Calculations with PBEsol in SIESTA 5.4.2 supplied the minimum direct gaps of the 14 crystals that contain germanium shown in the table. The calculations start from structures that had already been relaxed with PBE. The mean atomic mass is given by the composition alone and requires no calculation of the crystal.

```
crystal     structure  mean atomic mass (u)  minimum direct gap (eV)
Zr6HfGeO16         C2                    44                      4.1
Si5GeN8            Pm                    23                      4.0
Si5GeN8           I-4                    23                      3.6
SiGeN2O          P2_1                    29                      3.6
Si6GeC7           R3m                    23                      3.0
Ge2SiN4        P2_1/m                    33                      2.7
TiGeO4          P-4m2                    31                      1.8
SiGe3Sn4N8         P1                    52                      1.5
HfGe3O8          Cmmm                    44                      1.3
Hf2GeN4            Pm                    69                      1.3
Zr3Ge3N8         Imm2                    43                      1.0
GeSn3O8          Immm                    46                      0.4
GeSn2N4        P2_1/m                    52                      0.3
Ge3Sn3N8         R-3m                    49                      0.2
```

The minimum direct gap ranges from 0.2 eV for Ge3Sn3N8 to 4.1 eV for Zr6HfGeO16. Where the mean atomic mass is higher, the minimum direct gap is usually smaller. One departure from the trend concerns Zr6HfGeO16 and Si6GeC7. The mean atomic mass is 44 u for Zr6HfGeO16 and 23 u for Si6GeC7, while the minimum direct gap is 4.1 eV and 3.0 eV respectively, so the minimum direct gap of Zr6HfGeO16 is larger. These calculations do not show whether every crystal listed can actually be made. Some are known only on paper.